### Crystals of space group Cmcm: volume per atom, formation energy and maximum atomic spin moment

We have now calculated the volume per atom, formation energy and maximum atomic spin moment for 13 crystals of space group Cmcm, using PBE in VASP 6.6.1, and the results are collected in the table. The mean atomic mass is given by the formula of each crystal and is not an output of the calculations.

```
crystal       volume per atom (Å³)  formation energy (eV/atom)  mean atomic mass (u)  max. spin moment of an atom (μB)
BaMn3Sn6                     23.88                       -0.12                   101                              2.58
Sc3Co2Si3                    15.65                       -0.83                    42                              0.00
Lu3Ni2Ge3                    18.08                       -0.82                   108                              0.00
V2CrSiC                      11.51                       -0.43                    39                              0.92
FeB                           8.02                       -0.38                    33                              1.45
YV2Fe4Si6                    13.37                       -0.47                    45                              1.60
Lu3Co2Si3                    17.10                       -0.78                    91                              0.23
La2Mn3Si4Ge2                 18.73                       -0.40                    64                              2.39
Ba2MgFe4Sn4                  24.23                       -0.17                    91                              2.44
La2Zn3Fe2Bi                  21.48                       -0.22                    99                              2.26
SrGa3Ni                      19.56                       -0.44                    71                              0.00
Y3Cr2Si3                     19.63                       -0.54                    57                              2.39
Ca4Ni4Ge3                    19.57                       -0.52                    56                              0.00
```

None of the other crystals reaches the formation energy of BaMn3Sn6, which is -0.12 eV/atom, and none goes below that of Sc3Co2Si3, which is -0.83 eV/atom. On the whole, the formation energy follows the maximum atomic spin moment upward, although some crystals may not fit the trend.

Compare Y3Cr2Si3 with V2CrSiC. The maximum atomic spin moment is larger for Y3Cr2Si3 (2.39 μB against 0.92 μB), but the formation energy of Y3Cr2Si3 is lower (-0.54 eV/atom against -0.43 eV/atom). The mean formation energy is -0.31 eV/atom among the 4 crystals that contain iron and -0.54 eV/atom among those that don't.

Calculated with PBE, volumes are usually a little above measured values and densities a little below.